### Defect formation energy and outward shift of the neighbours for point defects in crystals that contain palladium

For 9 point defects in crystals that contain palladium I ran PBEsol calculations in the unnamed plane-wave code. The table gives the resulting defect formation energy and outward shift of the neighbours.

| crystal | crystal structure | defect | defect formation energy (eV) | mean outward shift of neighbours (Å) |
|---|---|---|---|---|
| PdSnS | Pca2_1 | Sn-on-Pd antisite, cell of 24 atoms | 1.95 | 0.145 |
| PdPt | P4/mmm | Pt-on-Pd antisite, cell of 32 atoms | -0.05 | 0.002 |
| ZrPdAs | P-62m | Pd-on-Zr antisite, cell of 27 atoms | 1.38 | 0.000 |
| PdPtW | Imm2 | W-on-Pd antisite, −1.2% biaxial strain in the (001) plane, cell of 27 atoms | 1.13 | -0.009 |
| PdGe | Pnma | Ge vacancy, cell of 31 atoms | 1.57 | -0.016 |
| HfPd3 | P6_3/mmc | Hf vacancy (site 1 of 2), cell of 31 atoms | 5.06 | -0.019 |
| CuPd3 | I4/mmm | Pd vacancy (site 1 of 2), cell of 31 atoms | 1.40 | -0.042 |
| PdPt5Si5Ge | P4mm | Pt vacancy (site 5 of 5), cell of 47 atoms | 2.24 | -0.043 |
| La2ZnPd2Sn | Pc | La-on-Zn antisite, cell of 24 atoms | 0.63 | -0.073 |

The outward shift of the neighbours and the defect formation energy show no clear connection here. The Hf vacancy in HfPd3 has the highest defect formation energy in the table, 5.06 eV. The Pt-on-Pd antisite in PdPt has the lowest, -0.05 eV.